## Crystals of space group Pn-3m: transverse speed of sound, density and longitudinal speed of sound

For 7 crystals of space group Pn-3m, the table gives transverse speed of sound, density and longitudinal speed of sound. The values come from MACE-MPA-0 calculations run in MACE 0.3.16.

\begin{tabular}{lrrr}
\hline
crystal & transverse speed of sound (km/s) & density (g/cm³) & longitudinal speed of sound (km/s) \\
\hline
Ag2O & 0.7 & 6.82 & 3.098 \\
Cu2O & 1.2 & 6.01 & 4.589 \\
Hg3P2 & 1.2 & 8.60 & 2.753 \\
AlGa3Au2 & 1.5 & 8.95 & 3.396 \\
Al3GaPt2 & 1.9 & 8.53 & 4.219 \\
Ni2Si3Ge & 2.8 & 5.38 & 6.075 \\
Zr2HO3 & 3.5 & 5.80 & 7.354 \\
\hline
\end{tabular}

At the top of the range in density stands AlGa3Au2 with 8.95 g/cm³. At the bottom stands Ni2Si3Ge with 5.38 g/cm³. Crystals with a higher longitudinal speed of sound mostly have a lower density. AlGa3Au2 and Ag2O go against this: AlGa3Au2 has the higher longitudinal speed of sound of the two (3.396 km/s against 3.098 km/s), yet its density is higher, 8.95 g/cm³ against 6.82 g/cm³. The mean density is 6.21 g/cm³ among the 3 crystals that contain oxygen and 7.86 g/cm³ among the others.